## Crystals that contain phosphorus: calculated mean nearest-neighbour distance and elastic constant C33

The following table contains calculated values of the mean nearest-neighbour distance and elastic constant C33 for 9 crystals that contain phosphorus. The calculations were performed in UPET with PET-OMAD-S.

```
crystal            mean nearest-neighbour distance (Å)  C33 (GPa)
SrAgP (P6_3/mmc)                                2.7582       79.2
AlIn3Sb3P (P3m1)                                2.6652       94.0
Hf2Si2PCl (P4mm)                                2.6024      214.4
Ga4Bi2SbP (I-42m)                               2.5092       70.8
Cu2PbAsP (P4mm)                                 2.4956       98.0
CaNi2P2 (I4/mmm)                                2.3971      217.5
Al2GaP3 (I-4m2)                                 2.3630      120.4
Ga7P3N4 (R3m)                                   2.0598      257.8
Al5GaPN5 (P3m1)                                 1.9397      295.5
```

- Of the crystals in the table, SrAgP has the largest mean nearest-neighbour distance, at 2.7582 Å, and Al5GaPN5 has the smallest, at 1.9397 Å.
- The data indicate that elastic constant C33 and mean nearest-neighbour distance tend to move in opposite directions. A higher elastic constant C33 is mostly accompanied by a smaller mean nearest-neighbour distance.
- This does not hold for AlIn3Sb3P and Ga4Bi2SbP. The elastic constant C33 is 94.0 GPa for AlIn3Sb3P and 70.8 GPa for Ga4Bi2SbP, whereas the mean nearest-neighbour distance is 2.6652 Å for AlIn3Sb3P and 2.5092 Å for Ga4Bi2SbP, so that the mean nearest-neighbour distance of AlIn3Sb3P is larger.